**Computed elastic constant C44, bulk modulus and volume per atom of crystals that contain boron**

This table covers 21 crystals that contain boron. The columns give elastic constant C44, bulk modulus and volume per atom, calculated with SevenNet-l3i5 using SevenNet 0.13.0. The mean atomic mass column is derived from the formula alone.

| crystal | structure | mean atomic mass (u) | C44 (GPa) | bulk modulus (GPa) | volume per atom (Å³) |
|---|---|---|---|---|---|
| NiB | CsCl type | 34.75 | 52.6 | 364.35 | 7.64 |
| FeCoB2 | I-4m2 | 34.10 | 108.9 | 225.09 | 7.95 |
| CrFeB2 | I4_1md | 32.37 | 141.8 | 256.36 | 8.28 |
| CrW3B8 | P3m1 | 57.50 | 112.4 | 322.59 | 9.00 |
| Cr3B2 | P4/mbm | 35.52 | 187.5 | 300.12 | 9.05 |
| VMnB2O6 | R-3 | 22.35 | 47.7 | 123.39 | 9.71 |
| SmB5C | P4mm | 30.92 | 31.2 | 164.57 | 9.74 |
| LaSiB12 | P4/mmm | 21.19 | 12.5 | 162.89 | 10.29 |
| MnFeW4B4 | P4/m | 88.94 | 171.2 | 314.42 | 10.64 |
| LaIn3B4O12 | R32 | 35.93 | 32.2 | 139.58 | 11.94 |
| Y2ScBN4 | I4/mmm | 36.20 | 83.9 | 141.25 | 12.53 |
| Ag2BC2 | I4/mmm | 50.11 | 2.8 | 100.58 | 12.76 |
| B5As4P | R3m | 38.47 | 58.7 | 129.76 | 13.56 |
| Cd3BN3 | P4/mmm | 55.72 | 16.8 | 91.20 | 14.08 |
| B4SbAs5 | R3m | 53.96 | 16.8 | 90.64 | 16.14 |
| GaB2As3 | P3m1 | 52.68 | 36.6 | 81.35 | 16.25 |
| AlB2As3 | P3m1 | 45.56 | 30.7 | 70.02 | 16.40 |
| KBe2BCl2O3 | R32 | 20.76 | 15.2 | 47.64 | 16.88 |
| RbMg2BO3F2 | R32 | 25.65 | 9.4 | 26.26 | 18.07 |
| LaZn2B | P6_222 | 70.12 | 6.9 | 67.01 | 18.44 |
| AlBBiAs | P3m1 | 80.42 | 21.0 | 51.39 | 22.71 |

- Where the bulk modulus is higher, the elastic constant C44 is usually higher too.
- LaSiB12 and GaB2As3 go against the tendency. The bulk modulus is higher for LaSiB12, at 162.89 GPa against 81.35 GPa. Its elastic constant C44 is still lower, at 12.5 GPa against 36.6 GPa.
- Of all entries, Cr3B2 has the highest elastic constant C44 (187.5 GPa). Ag2BC2 has the lowest (2.8 GPa).
- The mean elastic constant C44 is 147.2 GPa among the 3 crystals that contain chromium. It is 42.0 GPa among the others.